# Computed Debye temperature, mean nearest-neighbour distance and bulk modulus for crystals that contain chromium

For 10 crystals that contain chromium, we calculated the Debye temperature, mean nearest-neighbour distance and bulk modulus with MACE-MPA-0, using MACE, and the results are collected in the table below.

\begin{tabular}{lrrr}
\hline
crystal & elastic Debye temperature (K) & mean nearest-neighbour distance (Å) & bulk modulus (GPa) \\
\hline
CrRuAs2 (Pmc2\_1) & 351 & 2.4527 & 109.39 \\
Cr2AlSi (P6\_3/mmc) & 424 & 2.5112 & 125.94 \\
HfCrN2 (P-3m1) & 434 & 2.1829 & 146.42 \\
Ti4Cr4CN7 (Amm2) & 616 & 2.0305 & 176.53 \\
Cr4Fe3RuN2 (I4/mmm) & 586 & 2.0279 & 205.45 \\
NbCr2N3 (Immm) & 507 & 2.0517 & 229.31 \\
Ti2CrN3 (C2/c) & 731 & 2.0568 & 232.56 \\
Cr3Mo (Fm-3m) & 526 & 2.5628 & 258.07 \\
TaCrC2 (P4/mmm) & 582 & 2.1542 & 290.24 \\
CrMo2N3 (R32) & 694 & 2.0980 & 353.90 \\
\hline
\end{tabular}

The Debye temperature ranges from 351 K for CrRuAs2 up to 731 K for Ti2CrN3. In general, the Debye temperature is higher where the bulk modulus is higher, although the trend is not strict. The trend does not hold for Cr3Mo and Ti4Cr4CN7. Although the bulk modulus of Cr3Mo, 258.07 GPa, is higher than that of Ti4Cr4CN7, 176.53 GPa, its Debye temperature is lower, at 526 K against 616 K. With an almost equal bulk modulus, 229.31 GPa for NbCr2N3 and 232.56 GPa for Ti2CrN3, the two crystals still differ clearly in their Debye temperature: 507 K against 731 K.